The data cover 11 crystals of space group P6/mmm. Their elastic constant C44, elastic constant C12 and Debye temperature were computed in MACE 0.3.16 at the MACE-MPA-0 level.

| crystal | C44 (GPa) | C12 (GPa) | elastic Debye temperature (K) |
|---|---|---|---|
| Y3ScB8 | 125.5 | 59 | 786 |
| VCo6Si6 | 81.3 | 118 | 580 |
| LaNi3B2 | 75.6 | 86 | 479 |
| GaCo3Ge2 | 76.7 | 109 | 454 |
| Cu2Mo | 54.4 | 126 | 405 |
| LaMg2Al3 | 36.8 | 30 | 393 |
| GaRh3Ge2 | 55.1 | 100 | 365 |
| GaIr3Ge2 | 48.2 | 144 | 308 |
| MgCo6Sn6 | 29.2 | 83 | 306 |
| CaZn10Cd | 17.7 | 43 | 218 |
| BaGe5 | 28.1 | 54 | 217 |

The elastic constant C44 ranges from 17.7 GPa for CaZn10Cd to 125.5 GPa for Y3ScB8. A higher Debye temperature tends to go with a higher elastic constant C44. The rule does not hold for every pair. Against the trend, the elastic constant C44 of LaNi3B2 is lower than that of GaCo3Ge2, at 75.6 GPa against 76.7 GPa. This holds although the Debye temperature of LaNi3B2 is higher, at 479 K against 454 K.